# The net spin moment per atom and volume per atom of crystals of space group C2 that contain fluorine from calculation

Using VASP 6.6.1 and PBE+U, we determined the net spin moment per atom and volume per atom of 10 crystals of space group C2 that contain fluorine. The table summarizes these results.

| crystal | net moment per atom (μB) | volume per atom (Å³) |
|---|---|---|
| V2Mn2O5F7 | 0.44 | 12.77 |
| NaMgCoF6 | 0.15 | 12.18 |
| AlCo2F9 | 0.00 | 13.39 |
| BaFeNiF7 | 0.00 | 13.64 |
| SrFe2F7 | 0.00 | 13.61 |
| SrMnCuF7 | 0.30 | 13.32 |
| Cr4OF11 | 0.69 | 12.53 |
| K4MgCo3F12 | 0.15 | 13.82 |
| V4Ni3O6F6 | 0.10 | 13.28 |
| Na2Ni2O3F2 | 0.00 | 14.89 |

The data showed a general tendency for the volume per atom to be smaller where the net spin moment per atom was larger. The tendency did not hold for K4MgCo3F12 compared with AlCo2F9: with a larger net spin moment per atom (0.15 μB against 0.00 μB), K4MgCo3F12 had a larger volume per atom, 13.82 Å³ against 13.39 Å³.

V2Mn2O5F7 and NaMgCoF6 formed a further exception: the net spin moment per atom of V2Mn2O5F7 was larger (0.44 μB against 0.15 μB), whereas its volume per atom was larger (12.77 Å³ against 12.18 Å³). Averaged over the 3 crystals that contain nickel, the net spin moment per atom was 0.03 μB. The remaining crystals averaged 0.25 μB.